**Crystals that contain magnesium: volume per atom, band gap, effective hole mass and effective electron mass**

The table lists the volume per atom, band gap, effective hole mass and effective electron mass of 11 crystals that contain magnesium, calculated with PBEsol in the unnamed code.

| crystal | structure | volume per atom (Å³) | band gap (eV) | hole mass (mₑ) | electron mass (mₑ) |
|---|---|---|---|---|---|
| MgCd2Hg3S6 | Cm | 24.640 | 0.35 | 0.1 | 0.05 |
| MgSiSbAs | P-4 | 26.130 | 0.77 | 0.2 | 0.51 |
| MgCd4Te4Se | R3m | 32.742 | 0.55 | 0.2 | 0.08 |
| MgZnSiGeP4 | I-4 | 20.270 | 1.21 | 0.3 | 0.45 |
| Mg4Cd4TeSe3S4 | Imm2 | 26.014 | 1.19 | 0.4 | 0.16 |
| Mg2Be2TeSe3 | R3m | 22.743 | 0.92 | 0.4 | 0.20 |
| MgZn4S3O2 | Imm2 | 16.126 | 0.78 | 0.5 | 0.17 |
| Mg3AsP | P-42m | 22.380 | 0.78 | 0.6 | 0.30 |
| MgCdO2 | P-4m2 | 13.862 | 1.00 | 0.6 | 0.21 |
| Mg2Zn3CdO6 | P3m1 | 10.096 | 1.32 | 1.1 | 0.24 |
| MgCN2 | R-3m | 10.859 | 3.67 | 1.2 | 0.94 |

The volume per atom of MgCd4Te4Se, 32.742 Å³, is the maximum of the set. The minimum, 10.096 Å³, belongs to Mg2Zn3CdO6. The data show a general trend of effective hole mass falling with increasing volume per atom. MgSiSbAs deviates from this trend: its volume per atom (26.130 Å³) exceeds that of MgCd2Hg3S6 (24.640 Å³), yet its effective hole mass (0.2 mₑ) is larger than that of MgCd2Hg3S6 (0.1 mₑ). Crystals that contain oxygen (3 in total) show a mean volume per atom of 13.361 Å³, compared with 23.222 Å³ for the others.